Here we collect calculated longitudinal speed of sound, Young's modulus and elastic constant C13 for 9 crystals of space group P6_3mc. The calculations used PBEsol and were run in Quantum ESPRESSO. No calculation was needed for the mean atomic mass, since it follows from the formula.

```
crystal  longitudinal speed of sound (km/s)  mean atomic mass (u)  Young's modulus (GPa)  C13 (GPa)
MgHgTe2                                 3.1                 120.0                  32.92       26.5
NaSnAs                                  3.5                  72.2                  44.22       16.9
ZnHgSe2                                 3.4                 106.0                  50.77       39.7
LiRuN                                   5.3                  40.7                  93.84       38.5
ZrSiC2                                  7.1                  35.8                 123.67      125.3
LiFeN                                   6.4                  25.6                 125.06       32.8
TiSiC2                                  9.0                  25.0                 201.59      130.2
TiSi2C3                                 9.5                  23.3                 222.64       92.3
SiC                                    12.1                  20.0                 436.22       57.8
```

The longitudinal speed of sound and the elastic constant C13 tend to go together in this table: a higher longitudinal speed of sound usually comes with a higher elastic constant C13. The trend does not hold for LiFeN and ZnHgSe2. The longitudinal speed of sound is 6.4 km/s for LiFeN and 3.4 km/s for ZnHgSe2, while the elastic constant C13 is 32.8 GPa and 39.7 GPa respectively, so the elastic constant C13 of LiFeN is lower. Another exception is found for SiC and ZrSiC2. With 12.1 km/s, SiC has a higher longitudinal speed of sound than ZrSiC2 with 7.1 km/s, while the elastic constant C13 of SiC (57.8 GPa) is lower than that of ZrSiC2 (125.3 GPa). The mean elastic constant C13 is 101.4 GPa for the 4 crystals that contain carbon and 30.9 GPa for all others. The elastic constant C13 ranges from 16.9 GPa for NaSnAs to 130.2 GPa for TiSiC2.